### Computed densities of states near the Fermi level, crystals of space group Pm

The table below lists the densities of states near the Fermi level of 15 crystals of space group Pm, which we calculate with PBE in VASP. The crystal structures used here are relaxed beforehand with PBEsol. We take the mean atomic mass from the formula, not from the calculations.

| crystal | mean atomic mass (u) | DOS within 0.2 eV of the Fermi level (states/eV per atom) |
|---|---|---|
| Ge3Sn4Pb | 112.49 | 0.104 |
| Pt4Si3Ge | 117.15 | 0.233 |
| Ni3RuSi3Ge | 54.25 | 0.241 |
| PdPt3SiGe3 | 117.20 | 0.255 |
| CoPt3SiGe3 | 111.27 | 0.313 |
| Ni3PtGe4 | 82.71 | 0.329 |
| Ta3Ru3P2 | 113.50 | 0.411 |
| Ti2PdIrSi4 | 63.34 | 0.443 |
| Ti2PtIrSi4 | 74.42 | 0.447 |
| Ti2PtMoSi4 | 62.39 | 0.461 |
| Ti2NiIrSi4 | 57.37 | 0.468 |
| Ti3TaSi3Ge | 60.18 | 0.593 |
| TiCo2IrSi4 | 58.79 | 0.708 |
| V3Mn3Si2 | 46.73 | 0.854 |
| V3Ni4Si | 51.96 | 1.058 |

- In most cases, a higher mean atomic mass goes together with a lower density of states near the Fermi level.
- One departure is seen for Ti2PtIrSi4, whose mean atomic mass of 74.42 u is higher than the 54.25 u of Ni3RuSi3Ge, while its density of states near the Fermi level of 0.447 states/eV per atom is higher than the 0.241 states/eV per atom of Ni3RuSi3Ge.
- A further case is PdPt3SiGe3, which has a higher mean atomic mass than Ge3Sn4Pb (117.20 u and 112.49 u) but a density of states near the Fermi level that is higher than the one for Ge3Sn4Pb (0.255 states/eV per atom versus 0.104 states/eV per atom).
- The steps down the group in Ti2NiIrSi4 0.468 states/eV per atom, Ti2PdIrSi4 0.443 states/eV per atom, Ti2PtIrSi4 0.447 states/eV per atom do not move the density of states near the Fermi level in one direction throughout.
- On average, the density of states near the Fermi level comes to 0.295 states/eV per atom for the 7 crystals that contain germanium and to 0.606 states/eV per atom for the rest.